## Selenium vacancies in crystals that contain sulfur, calculated maximum shift of a host atom and outward shift of the neighbours

The maximum shift of a host atom and outward shift of the neighbours of 12 selenium vacancies in crystals that contain sulfur in this table come from Stillinger-Weber calculations in LAMMPS.

| crystal | crystal structure | defect | max. shift of a host atom (Å) | mean outward shift of neighbours (Å) |
|---|---|---|---|---|
| ZnCd3Se3S | R3m | Se vacancy, cell of 31 atoms | 0.1 | -0.012 |
| ZnHgSeS | R3m | Se vacancy, cell of 27 atoms | 2.5 | -0.599 |
| Cd5Se2S3 | R3m | Se vacancy (site 1 of 2), cell of 29 atoms | 0.1 | -0.044 |
| Cd3SeS2 | Cm | Se vacancy (site 2 of 2), cell of 35 atoms | 0.1 | -0.041 |
| Zn2Cd2SeS3 | P3m1 | Se vacancy (next to 4 Cd), cell of 47 atoms | 0.3 | -0.231 |
| Zn4SeS3 | Amm2 | Se vacancy, cell of 47 atoms | 0.1 | -0.089 |
| ZnCd3Se2S2 | P3m1 | Se vacancy (next to 4 Cd), cell of 31 atoms | 0.1 | -0.056 |
| Cd2SeS | P3m1 | Se vacancy (site 1 of 2), cell of 31 atoms | 0.0 | -0.026 |
| Cd4Se3S | P-43m | Se vacancy, cell of 31 atoms | 0.0 | -0.014 |
| Zn5Se4S | R3m | Se vacancy (site 1 of 4), cell of 29 atoms | 0.0 | -0.028 |
| Cd3Se2S | P3m1 | Se vacancy (site 4 of 4), cell of 35 atoms | 0.0 | -0.026 |
| ZnCdSeS | P3m1 | Se vacancy (next to 4 Cd), cell of 31 atoms | 0.1 | -0.078 |

The outward shift of the neighbours is largest for the Se vacancy in ZnCd3Se3S, at -0.012 Å, and smallest for the Se vacancy in ZnHgSeS, at -0.599 Å. The maximum shift of a host atom and the outward shift of the neighbours tend to move in opposite directions: a larger maximum shift of a host atom mostly comes with a smaller outward shift of the neighbours. The trend fails for the Se vacancy in ZnCd3Se3S against the Se vacancy in Zn5Se4S. Maximum shift of a host atom: 0.1 Å and 0.0 Å. Outward shift of the neighbours: -0.012 Å and -0.028 Å. So the Se vacancy in ZnCd3Se3S has the larger maximum shift of a host atom, yet its outward shift of the neighbours is larger. 9 crystals here contain cadmium. Their outward shift of the neighbours averages -0.059 Å, against -0.239 Å for the others.